# Crystals of space group Pmn2_1: effective electron mass, volume per atom and density from calculations

Let's start with the table. It holds the effective electron mass, volume per atom and density of 10 crystals of space group Pmn2_1, all computed with PBEsol in VASP 6.6.1.

| crystal | electron mass (mₑ) | volume per atom (Å³) | density (g/cm³) |
|---|---|---|---|
| GaAlN2 | 0.25 | 10.9 | 4.7 |
| Zn3TeN4 | 0.07 | 12.5 | 6.3 |
| Cd3WN4 | 0.73 | 15.2 | 7.9 |
| Zn2GaAgS4 | 0.16 | 20.1 | 4.5 |
| ZnHgS2 | 0.08 | 22.1 | 6.2 |
| GaInP2 | 0.08 | 22.6 | 4.5 |
| LuTaO4 | 1.00 | 20.8 | 5.6 |
| CdTeO4 | 0.25 | 14.7 | 5.7 |
| Ba2CdHgSe4 | 0.19 | 29.7 | 6.3 |
| Ag3PS4 | 0.19 | 20.6 | 4.9 |

Sorting by density tells you little about the effective electron mass. The two don't follow each other in any obvious way in this set. If we split the table, the 3 crystals that contain gallium average 4.6 g/cm³ in density, and the others average 6.1 g/cm³.